# Phosphorus-doped crystals: substitution energy, change in volume per atom and distance to the site's neighbours

This screening covers 12 phosphorus-doped crystals. For each crystal, the substitution energy, change in volume per atom and distance to the site's neighbours were computed at the PBEsol level using the unnamed code.

```
crystal  crystal structure                                                               defect  substitution energy (eV)  change in volume (%)  mean distance to neighbours (Å)
Ge7Sn                 P3m1                                            P-doped, cell of 32 atoms                      0.14                  -1.7                           2.4263
Sr2As               I4/mmm                                            P-doped, cell of 30 atoms                      0.22                  -0.6                           3.3037
GeSn                 P-3m1                                            P-doped, cell of 36 atoms                      0.50                  -0.1                           2.5368
Nb3S4               P6_3/m                                            P-doped, cell of 28 atoms                      0.53                   0.3                           2.5134
PdTe             NiAs type                                            P-doped, cell of 32 atoms                      0.54                  -1.6                           2.5176
PtS               P4_2/mmc  P-doped, −0.75% biaxial strain in the (001) plane, cell of 32 atoms                      0.59                   0.4                           2.2889
AgSbS                 Pnma                                            P-doped, cell of 24 atoms                      0.86                  -0.6                           2.4213
SiC            zinc blende                                            P-doped, cell of 54 atoms                      1.16                  -0.5                           1.8243
Zn2TeSe                 P2                                            P-doped, cell of 24 atoms                      1.34                  -1.3                           2.3248
ZnGaNO              Pca2_1                                            P-doped, cell of 32 atoms                      1.63                   3.8                           2.2314
SrRu2O6              P-31m                                            P-doped, cell of 27 atoms                      2.17                   0.5                           1.9645
TiS2                 Fd-3m                                            P-doped, cell of 48 atoms                      2.17                   0.0                           2.4445
```

There is an inverse tendency between substitution energy and distance to the site's neighbours. Crystals with a higher substitution energy mostly show a smaller distance to the site's neighbours. An example against the trend is P-doped TiS2. Its substitution energy of 2.17 eV exceeds the 0.59 eV of P-doped PtS. Its distance to the site's neighbours of 2.4445 Å is nonetheless larger than that of P-doped PtS, which is 2.2889 Å.

Only neutral defects are included. Their energies assume that atoms are exchanged with the pure elements.